### Density and volume per atom of crystals of space group R-3m: calculated values

Calculated values of the density and volume per atom are reported here for 15 crystals of space group R-3m. All calculations were carried out in VASP at the PBEsol level.

```
crystal	density (g/cm³)	volume per atom (Å³)
BiTe	8.7	31.97
In4Te3	6.8	29.50
CsScCl4	3.1	28.36
PtSn3Se8	6.4	25.75
MgSn	5.0	23.53
Si7Sn	3.1	21.35
Pd3Sn4	9.1	20.77
Ti2TeS3	4.4	20.30
Sc2AlGa3	5.3	17.04
Ta7Cu6	14.3	14.68
Mg2GaNi3	6.1	13.45
AlNi2Cu4Pt	10.4	11.88
Sc6InN7	5.0	11.39
ZrTa6C7	13.4	11.19
B13N2	2.6	7.11
```

Across these crystals, the volume per atom gives no clear indication of the density. Density equals the mean atomic mass divided by the volume per atom. A factor of 1.6605 is applied to convert from u per Å³ to g/cm³. Averaged over the 3 crystals that contain tellurium, the volume per atom is 27.26 Å³, while the remaining crystals average 17.21 Å³.